Calculated mean nearest-neighbour distance and electron affinity of single layers that contain oxygen

This entry gives the calculated mean nearest-neighbour distance and electron affinity for 8 single layers that contain oxygen, obtained with PBE in the unnamed plane-wave code.

```
crystal	mean nearest-neighbour distance (Å)	electron affinity (eV)
V2O5	1.6973	6.682
Bi4Te3O3	2.5737	4.651
Y2Se2O	2.5166	4.568
Bi2Te2O	2.7495	4.514
Bi2Se2O	2.6075	4.265
Bi2S2O	2.5195	4.165
ZnSn2O3	2.1359	2.895
PbSeO3	1.8457	2.415
```

No clear pattern connects the electron affinities in this table with the mean nearest-neighbour distances. Of all entries, V2O5 has the largest electron affinity (6.682 eV) and PbSeO3 the smallest electron affinity (2.415 eV).